The table below lists the maximum atomic spin moment and mean nearest-neighbour distance of 8 crystals with the spinel structure, as calculated with PBEsol in GPAW 26.7.0.

| crystal | max. spin moment of an atom (μB) | mean nearest-neighbour distance (Å) |
|---|---|---|
| MnIn2O4 | 4.299 | 2.106 |
| FeCo2O4 | 3.284 | 1.919 |
| ZnCr2Se4 | 2.745 | 2.456 |
| Co2SiO4 | 2.560 | 1.779 |
| Fe2CoO4 | 2.142 | 1.903 |
| GeNi2O4 | 1.573 | 1.875 |
| V2CuSe4 | 1.532 | 2.381 |
| ZnNi2O4 | 0.774 | 1.940 |

Looking at the mean nearest-neighbour distance column, ZnCr2Se4 stands at the top with 2.456 Å, whereas Co2SiO4, at 1.779 Å, has the smallest mean nearest-neighbour distance of the table. The values for mean nearest-neighbour distance and maximum atomic spin moment appear unrelated in this table. Although the mean nearest-neighbour distance of FeCo2O4 (1.919 Å) is close to that of ZnNi2O4 (1.940 Å), their maximum atomic spin moment differs clearly, at 3.284 μB against 0.774 μB.